### Calculated surface energy and mean nearest-neighbour distance of films with (010) faces that contain tantalum

The table lists the surface energy and mean nearest-neighbour distance of 11 films with (010) faces that contain tantalum, all calculated with EAM in LAMMPS.

```
crystal        crystal structure    film  surface energy (J/m²)  mean nearest-neighbour distance (Å)
ZrTa(010)                   Cmmm   7.2 Å                   1.60                               2.8960
TiTa(010)                   Cmmm   4.6 Å                   1.65                               2.7757
Ti2TaMo3(010)               Cmmm   9.2 Å                   1.88                               2.7527
Ta3Mo2(010)                 Fmmm   9.2 Å                   2.05                               2.7610
TiTaW2(010)                 Cmm2   9.2 Å                   2.08                               2.7576
Ta2Mo3(010)                 Fmmm   9.2 Å                   2.09                               2.7414
TaWMo2(010)                 Cmm2  11.4 Å                   2.22                               2.7330
TaWMo3(010)                   Cm   6.7 Å                   2.24                               2.7124
TaW(010)                    Cmmm  13.9 Å                   2.26                               2.7669
TaWMo(010)                  Cmmm  20.3 Å                   2.29                               2.7500
TaW6(010)                   Fmmm   6.7 Å                   2.47                               2.7316
```

Of all entries, ZrTa(010) shows the largest mean nearest-neighbour distance and TaWMo3(010) the smallest, with 2.8960 Å and 2.7124 Å respectively. In general, a higher surface energy goes with a smaller mean nearest-neighbour distance in this table. An exception is TaW(010) against Ti2TaMo3(010): TaW(010) has the higher surface energy of the two (2.26 J/m² against 1.88 J/m²), yet its mean nearest-neighbour distance of 2.7669 Å is larger than that of Ti2TaMo3(010) (2.7527 Å).